Crystals that contain indium: maximum zone-centre phonon frequency without LO shift, mean nearest-neighbour distance and transverse speed of sound

The table below lists the maximum zone-centre phonon frequency without LO shift, mean nearest-neighbour distance and transverse speed of sound of 11 crystals that contain indium, all calculated with PET-MAD-S 1.6 in UPET.

| crystal | structure | max. phonon at Γ, no LO shift (cm⁻¹) | mean nearest-neighbour distance (Å) | transverse speed of sound (km/s) |
|---|---|---|---|---|
| YScInN3 | P3m1 | 611.02 | 2.32 | 4.107 |
| LiIn2Rh | Heusler | 339.83 | 2.80 | 2.163 |
| GaIn2S3 | Immm | 214.28 | 2.73 | 2.277 |
| InAs | zinc blende | 206.24 | 2.64 | 2.057 |
| Ga2InB3As2P4 | P1 | 691.08 | 2.11 | 3.773 |
| In2TeS | Pmn2_1 | 303.72 | 2.63 | 1.734 |
| AlGa3InSb5 | R3m | 315.79 | 2.67 | 2.206 |
| AlIn2SbP2 | I-4m2 | 383.07 | 2.53 | 2.498 |
| InB2Sb3 | Imm2 | 541.60 | 2.38 | 2.731 |
| InB3Sb4 | P-43m | 535.81 | 2.39 | 2.731 |
| GaIn2BiSb2 | Imm2 | 191.56 | 2.78 | 1.903 |

Of all the entries, YScInN3 shows the highest transverse speed of sound (4.107 km/s) and In2TeS the lowest (1.734 km/s). Crystals with a higher maximum zone-centre phonon frequency without LO shift tend to have a higher transverse speed of sound as well, though the trend is not strict.

One pair that goes against the trend is LiIn2Rh and GaIn2S3. The maximum zone-centre phonon frequency without LO shift is 339.83 cm⁻¹ for LiIn2Rh and 214.28 cm⁻¹ for GaIn2S3, while the transverse speed of sound is 2.163 km/s and 2.277 km/s, so the transverse speed of sound of LiIn2Rh is lower despite its higher maximum zone-centre phonon frequency without LO shift. The 3 crystals that contain boron have a mean transverse speed of sound of 3.078 km/s, against 2.368 km/s for the rest. Keep in mind that this kind of calculation says nothing about whether every one of these crystals can be made. Some are known only on paper.